A comparison of shortest interatomic distances across crystals of three elements

This section turns to 10 crystals of three elements, whose shortest interatomic distances were computed with PBEsol as implemented in the unnamed plane-wave code and are listed in the table that follows. The mean atomic mass requires no calculation, since it is fixed by the chemical formula alone.

| crystal | structure | shortest distance (Å) | mean atomic mass (u) |
|---|---|---|---|
| Li3VS4 | P-43m | 2.14 | 25 |
| MgRuO3 | cubic perovskite | 1.92 | 35 |
| Cr2FeS4 | C2/m | 2.23 | 41 |
| Sr2CrO4 | I4/mmm | 1.88 | 42 |
| SrRuO3 | cubic perovskite | 1.95 | 47 |
| LiOsO3 | R3c | 1.93 | 49 |
| NiPbO3 | R3c | 1.94 | 63 |
| LaWN3 | Amm2 | 1.84 | 73 |
| Rb2SnBr6 | Fm-3m | 2.62 | 85 |
| CsGeI3 | R3m | 2.79 | 117 |

Within this set, CsGeI3 has the largest shortest interatomic distance, at 2.79 Å, whereas LaWN3 has the smallest shortest interatomic distance, at 1.84 Å. The shortest interatomic distance offers little guidance as to the mean atomic mass here, since the two show no clear connection across the table. Taken as a group, the 5 crystals that contain oxygen show a mean shortest interatomic distance of 1.92 Å, compared with 2.32 Å for the others.